Table of densities of states near the Fermi level for crystals of two elements

The densities of states near the Fermi level given here for 10 crystals of two elements come from PBE calculations in CP2K. The structures used here are those relaxed with PBEsol. Mean atomic masses follow from the formulas, not from the calculations.

```
crystal  structure  DOS within 0.2 eV of the Fermi level (states/eV per atom)  mean atomic mass (u)
Cr5W2         C2/m                                                      0.691                 89.67
CoRu7        Im-3m                                                      2.200                 95.80
Si5C          Imm2                                                      0.065                 25.41
TiC       P6_3/mmc                                                      0.119                 29.94
Ir3Mo     P6_3/mmc                                                      0.576                168.15
V2O5          Cmmm                                                      0.159                 25.98
AlCu        P4/nmm                                                      0.236                 45.26
Ti2W5         Fmmm                                                      0.878                144.99
Ir6Ru         C2/m                                                      0.883                179.20
NiCu5         R-3m                                                      0.498                 62.74
```

A higher density of states near the Fermi level tends to go with a higher mean atomic mass. The tendency fails for CoRu7 compared with Ir3Mo: density of states near the Fermi level 2.200 states/eV per atom against 0.576 states/eV per atom, yet mean atomic mass 95.80 u against 168.15 u, so its mean atomic mass is lower despite its higher density of states near the Fermi level.